**Band gap and effective hole mass of crystals of space group P1**

We calculated the band gap and effective hole mass of 8 crystals of space group P1 with PBE, using SIESTA 5.4.2, and the results are collected in the following table. These calculations were performed on structures relaxed earlier with PBEsol.

```
crystal        band gap (eV)  hole mass (mₑ)
Al2GaInSbAs3             0.8             0.1
Al5InAs3P3               1.5             0.3
Al5InAs2P4               1.5             0.3
Zr3HfS8                  0.9             0.4
B3PC6N2                  1.8             0.4
Mg4SiGeSn2N8             2.2             0.7
ZrHf2Si3N8               2.6             1.6
ScAl4Ga2InO12            3.3             4.4
```

- Among the crystals considered, ScAl4Ga2InO12 has the largest band gap (3.3 eV) and Al2GaInSbAs3 the smallest (0.8 eV).
- There is a tendency for the band gap to increase along with the effective hole mass: crystals with a larger effective hole mass mostly have a larger band gap.
- One departure from the trend involves Zr3HfS8 and Al5InAs3P3: Zr3HfS8 has the larger effective hole mass of the two (0.4 mₑ versus 0.3 mₑ) but the smaller band gap (0.9 eV versus 1.5 eV).
- The 3 crystals that contain arsenic have a mean band gap of 1.3 eV, compared with 2.2 eV for the remainder.

It is well established that PBE tends to underestimate band gaps relative to measurement.